Listed below are the formation energy, density and minimum optical phonon frequency of 11 crystals of space group Pmm2, each of them calculated at the PET-MAD-S 1.6 level with UPET.

```
crystal     formation energy (eV/atom)  density (g/cm³)  min. optical phonon at Γ (cm⁻¹)
YGaH2S2                          −0.73              4.5                             −619
ZrHf2TiSi4                       −0.50              7.4                               38
ZnGeSeS                          −0.40              4.9                              −88
TiWC2                            −0.36             10.1                              189
TiWSi2                           −0.25              8.2                              176
GeSnTeSe                         −0.18              5.7                              −28
TiWGe2                           −0.11             10.0                              125
InBSbN                           −0.01              5.8                              −74
Ag3Sb                             0.12              9.3                               46
Ta3Si5Ge8                         0.46              5.9                              −59
ZrVSnC                            0.59              6.0                              −82
```

The highest minimum optical phonon frequency in the table is found for TiWC2, namely 189 cm⁻¹, and the lowest for YGaH2S2, namely −619 cm⁻¹. As a rough tendency, rather than a strict rule, the minimum optical phonon frequency is higher for those crystals whose density is higher. ZrVSnC runs against this tendency: its density of 6.0 g/cm³ is higher than that of GeSnTeSe (5.7 g/cm³), yet its minimum optical phonon frequency, −82 cm⁻¹, is lower than the −28 cm⁻¹ found for GeSnTeSe. A steady decline in the minimum optical phonon frequency is found along TiWC2 189 cm⁻¹, TiWSi2 176 cm⁻¹, TiWGe2 125 cm⁻¹, where one element is exchanged for the next one down its group.

Negative values in the phonon table should be read as imaginary frequencies. Wherever they occur, the structure cannot be regarded as stable in this form.